We calculated minimum direct gaps for 9 crystals that contain aluminium. The method was B3PW91 and the program was PySCF. The results are collected in the table below. Before these calculations, each structure had been relaxed with PBE. The mean atomic mass follows from the formula alone. No calculation of the crystal is needed for it.

| crystal | mean atomic mass (u) | minimum direct gap (eV) |
|---|---|---|
| Al3P2N (P3m1) | 26 | 1.31 |
| AlN (wurtzite) | 20 | 5.91 |
| GaAlP2 (P-4m2) | 40 | 2.93 |
| AlInP2 (P-4m2) | 51 | 2.79 |
| AlP (zinc blende) | 29 | 4.45 |
| Al2AsP (P-4m2) | 40 | 2.72 |
| AlN (zinc blende) | 20 | 5.93 |
| AlGa2InAs4 (Pm) | 73 | 1.10 |
| AlInAs2 (P-4m2) | 73 | 1.53 |

The mean atomic mass and the minimum direct gap tend to move in opposite directions. A crystal with a higher mean atomic mass usually has a smaller minimum direct gap. Not every pair fits. Compare AlInP2 (mean atomic mass 51 u, minimum direct gap 2.79 eV) with Al3P2N (mean atomic mass 26 u, minimum direct gap 1.31 eV). The mean atomic mass is higher for AlInP2, and yet the minimum direct gap is larger. AlN (zinc blende) has the largest minimum direct gap in the table, 5.93 eV. At the other end, AlGa2InAs4 has the smallest minimum direct gap, 1.10 eV.